The Young's modulus, elastic constant C44, bulk modulus and density of crystals that contain indium

The table lists the Young's modulus, elastic constant C44, bulk modulus and density of 10 crystals that contain indium, all calculated with PET-OMat-S in UPET.

```
crystal                Young's modulus (GPa)  C44 (GPa)  bulk modulus (GPa)  density (g/cm³)
InAgAu (half-Heusler)                    1.8       1.29                  62            10.06
GaInSb2 (R3m)                           52.4      18.36                  39             5.33
In4CoPd (P4/mmm)                        54.1      19.76                  78             8.14
In2CdS4 (spinel)                        58.4      33.75                  63             4.67
YInAg (I4mm)                            59.2      29.07                  60             7.27
In2AsP (R-3m)                           72.2      37.73                  60             6.20
LiLu2ZnIn2 (P-6m2)                      74.2      27.77                  54             8.15
In6AsN5 (P31m)                         117.7      37.70                 101             6.47
Al2In2AsN5 (R3m)                       132.2      55.94                 128             5.28
Al2GaInN4 (P-42m)                      243.1     131.17                 165             5.03
```

Crystals with a higher elastic constant C44 mostly have a lower density. The tendency does not hold for YInAg and GaInSb2. The elastic constant C44 of YInAg is higher (29.07 GPa against 18.36 GPa), but its density is higher (7.27 g/cm³ against 5.33 g/cm³). In2AsP and In2CdS4 also break the trend. The elastic constant C44 of In2AsP is higher (37.73 GPa vs. 33.75 GPa), but its density is higher (6.20 g/cm³ vs. 4.67 g/cm³). Of all entries, InAgAu shows the highest density and In2CdS4 the lowest density.